**Calculated density, elastic constant C44, volume per atom and elastic constant C12 of elemental crystals**

We calculate the density, elastic constant C44, volume per atom and elastic constant C12 of 16 elemental crystals with AM05, using VASP, and collect the results in the table below.

```
crystal       density (g/cm³)  C44 (GPa)  volume per atom (Å³)  C12 (GPa)
C (diamond)             3.558     578.47                 5.606      142.3
Ru (fcc)               12.624     271.54                13.295      259.1
Fe (fcc)                9.433     269.77                 9.830      241.3
Ru (hcp)               12.687     213.49                13.229      201.4
Si (diamond)            2.321      74.30                20.089       61.1
Ge (diamond)            5.191      57.10                23.232       42.3
Ti (P6/mmm)             4.840      57.01                16.422       84.3
Hf (P6/mmm)            13.908      52.67                21.311       80.2
Sn (fcc)                7.479      19.15                26.358       55.4
Sn (I4/mmm)             7.550      15.35                26.109       49.6
Ga (fcc)                6.594      11.21                17.558       61.3
Sb (Pm-3m)              7.040       9.08                28.720       17.0
In (bcc)                7.386       6.72                25.813       43.8
Bi (Pm-3m)             10.316       4.60                33.637       10.4
Rb (bcc)                1.557       2.09                91.159        2.5
Sn (Pm-3m)              7.053       1.73                27.951       17.1
```

- You can see a tendency for the volume per atom to be smaller where the elastic constant C12 is higher.
- Compare Ru (fcc) and C: the elastic constant C12 is 259.1 GPa for Ru (fcc) and 142.3 GPa for C, while the volume per atom is 13.295 Å³ and 5.606 Å³. So Ru (fcc) has the higher elastic constant C12 but a larger volume per atom.
- The elastic constant C12 ranges from 2.5 GPa for Rb up to 259.1 GPa for Ru (fcc).